For 8 crystals that contain silicon, the table gives the linear thermal expansion coefficient at 300 K, Grüneisen parameter, elastic constant C13 and shear modulus. These are calculated values, obtained with PET-OMAD-S in UPET.

| crystal | structure | linear thermal expansion at 300 K (×10⁻⁶/K) | Grüneisen parameter at 300 K | C13 (GPa) | shear modulus (GPa) |
|---|---|---|---|---|---|
| CdSiAs2 | I-42d | 6.53 | 0.8 | 51.06 | 31 |
| BaSi2 | CdI2 type | 10.34 | 1.0 | 32.98 | 34 |
| SiGe2 | I4_1/amd | 4.37 | 0.6 | 50.76 | 43 |
| CaSi2 | CdI2 type | 13.29 | 1.1 | 39.40 | 27 |
| SrAu2Si2 | I4/mmm | 16.52 | 2.3 | 73.90 | 43 |
| HfNiRuSi2 | I-4m2 | 9.20 | 2.0 | 133.26 | 86 |
| Si7Sn | P-4m2 | 1.89 | 0.3 | 58.96 | 40 |
| HfSiO4 | I4_1/a | 4.61 | 1.2 | 152.11 | 114 |

There is a general tendency for a higher elastic constant C13 to go with a higher shear modulus. Do not expect it to hold for every pair. A case that breaks the pattern is Si7Sn. Its elastic constant C13 of 58.96 GPa is higher than the 50.76 GPa of SiGe2, and yet its shear modulus, at 40 GPa, is lower than the 43 GPa of SiGe2. The highest shear modulus in the table belongs to HfSiO4, at 114 GPa. At the other end, CaSi2 has the lowest shear modulus, at 27 GPa.